# Crystals that contain tellurium: mean nearest-neighbour distance and band gap

We calculated the mean nearest-neighbour distance and band gap for 17 crystals that contain tellurium, using mBEEF in VASP, and collected the results in the table that follows. The mean atomic mass column is different from the others, since it comes straight from the formula rather than from any calculation.

| crystal | structure | mean atomic mass (u) | mean nearest-neighbour distance (Å) | band gap (eV) |
|---|---|---|---|---|
| Ga2TeSe2 | I4_1md | 85 | 2.46 | 2.273 |
| ZnCdTe2 | P-4m2 | 108 | 2.71 | 1.296 |
| MgTe | R3m | 76 | 2.80 | 3.433 |
| Sn2PbTe3 | P-3m1 | 138 | 3.18 | 0.271 |
| GeTe | R3m | 100 | 2.85 | 0.417 |
| ZnAl2Te4 | P-42m | 90 | 2.64 | 2.118 |
| MgCdTe2 | Pmc2_1 | 98 | 2.81 | 2.116 |
| Sn3Te2Se | I4/mmm | 115 | 3.06 | 0.000 |
| Rb2Te | antifluorite | 100 | 3.72 | 2.532 |
| Al2HgTe4 | P-42m | 109 | 2.67 | 1.036 |
| Mg2Cd3Te5 | I-4m2 | 102 | 2.82 | 1.846 |
| Al2CdTe4 | P-42m | 97 | 2.67 | 1.912 |
| Cs8TeSeS2 | C2/m | 111 | 3.61 | 2.320 |
| CdTe | R3m | 120 | 2.84 | 1.141 |
| Mg4TeSe3 | Pm-3m | 58 | 2.79 | 1.895 |
| CdTe | wurtzite | 120 | 2.85 | 1.149 |
| GeBi2Te2Se2 | R-3m | 129 | 2.90 | 0.000 |

If you sort by mean atomic mass, the band gaps tend to drop as you go, so a higher mean atomic mass mostly goes with a smaller band gap. The tendency does not hold for every pair. Rb2Te has the higher mean atomic mass (100 u against 58 u for Mg4TeSe3), yet its band gap of 2.532 eV is larger than that of Mg4TeSe3, at 1.895 eV. Likewise, if you compare Cs8TeSeS2 with GeTe, you find that the mean atomic mass of Cs8TeSeS2 is higher, at 111 u versus 100 u, but the band gap of Cs8TeSeS2 (2.320 eV) is larger than that of GeTe (0.417 eV). GeTe and Mg2Cd3Te5 have nearly the same mean atomic mass, 100 u and 102 u, yet their band gaps are clearly apart, at 0.417 eV and 1.846 eV.